## Calculated band gap, mean nearest-neighbour distance and surface energy of films with (11-20) faces that contain oxygen

For this entry we calculated the band gap, mean nearest-neighbour distance and surface energy of 13 films with (11-20) faces that contain oxygen, using PBEsol as implemented in GPAW 26.7.0.

```
crystal	crystal structure	film	band gap (eV)	mean nearest-neighbour distance (Å)	surface energy (J/m²)
LuYO3(11-20)	P6_3/mmc	3.6 Å	3.098	2.094	1.08
NaYSO(11-20)	P3m1	4.2 Å	2.698	2.160	0.46
Y2SO2(11-20)	P-3m1	3.8 Å	2.682	2.209	1.16
NaLaO2(11-20)	R-3m	7.3 Å	2.478	2.265	1.01
Al2CO(11-20)	P-6m2	6.9 Å	2.275	1.931	1.32
AlInO3(11-20)	R3c	7.7 Å	1.791	1.910	1.41
LaCuO2(11-20)	R-3m	5.7 Å	1.743	1.920	0.83
ZnCdO2(11-20)	R3m	5.0 Å	1.064	1.940	0.83
NbCuO3(11-20)	R-3c	7.7 Å	0.949	1.871	0.92
MgZnO2(11-20)	R-3m	7.5 Å	0.924	2.037	1.92
AlCoO3(11-20)	R-3	9.6 Å	0.234	1.844	2.18
AlInCO(11-20)	P3m1	6.8 Å	0.000	1.930	1.18
CuRhO2(11-20)	R-3m	4.6 Å	0.000	1.855	1.45
```

The mean nearest-neighbour distance ranges from 1.844 Å for AlCoO3(11-20) up to 2.265 Å for NaLaO2(11-20). The mean nearest-neighbour distance and the band gap mostly rise together here, with a few crystals out of step. An exception to watch for is MgZnO2(11-20). Its mean nearest-neighbour distance of 2.037 Å is above the 1.910 Å of AlInO3(11-20), and still its band gap (0.924 eV) is smaller than that of AlInO3(11-20) (1.791 eV). LaCuO2(11-20) and AlInCO(11-20) have nearly the same mean nearest-neighbour distance, 1.920 Å and 1.930 Å, but clearly different values of the band gap, 1.743 eV and 0.000 eV.